The following table gathers calculated mean nearest-neighbour distance and density of states near the Fermi level for 20 crystals that contain mercury. The calculations were performed in Quantum ESPRESSO 7.5 at the LDA level. Unlike the other columns, the mean atomic mass is fixed by the formula alone and was not calculated.

| crystal | mean nearest-neighbour distance (Å) | mean atomic mass (u) | DOS within 0.2 eV of the Fermi level (states/eV per atom) |
|---|---|---|---|
| HgBi3 (Cu3Au type) | 3.4060 | 206.9 | 0.632 |
| YHg (CsCl type) | 3.1389 | 144.7 | 1.211 |
| ZrHg3 (Cu3Au type) | 3.0552 | 173.2 | 0.816 |
| Hg2Pb (P6/mmm) | 3.0358 | 202.8 | 0.326 |
| LaHg2 (P6/mmm) | 3.0188 | 180.0 | 0.660 |
| HgTe (NiAs type) | 2.9947 | 164.1 | 0.435 |
| HgTe (rock salt) | 2.9745 | 164.1 | 0.540 |
| CuHg3 (Cu3Au type) | 2.9576 | 166.3 | 0.323 |
| MgHgSb (half-Heusler) | 2.9147 | 115.6 | 0.613 |
| LiHg3 (P6_3/mmc) | 2.9057 | 152.2 | 0.281 |
| CuHg3 (Fm-3m) | 2.8796 | 166.3 | 0.307 |
| Zr3Hg (Pm-3n) | 2.8155 | 118.6 | 0.678 |
| HgPd (P4/mmm) | 2.8076 | 153.5 | 0.251 |
| HgPtPb (Imma) | 2.7879 | 201.0 | 0.414 |
| NiHg (CsCl type) | 2.6475 | 129.6 | 0.566 |
| Na2Hg2SeC (P-6m2) | 2.6376 | 89.7 | 0.263 |
| Na4HgRh2Si (R3m) | 2.6320 | 65.8 | 0.411 |
| Hg2TeS (R3m) | 2.5842 | 140.2 | 0.098 |
| Li4HgRh2Si (R3m) | 2.4424 | 57.8 | 0.381 |
| CoHgPd2O4 (C2/m) | 1.9185 | 67.0 | 0.463 |

The extremes of mean nearest-neighbour distance are found in HgBi3 (3.4060 Å) and CoHgPd2O4 (1.9185 Å). A larger mean nearest-neighbour distance tends to accompany a higher mean atomic mass in this table. Compare YHg with HgPtPb. With 3.1389 Å against 2.7879 Å, YHg has a larger mean nearest-neighbour distance, yet its mean atomic mass of 144.7 u is lower than the 201.0 u of HgPtPb.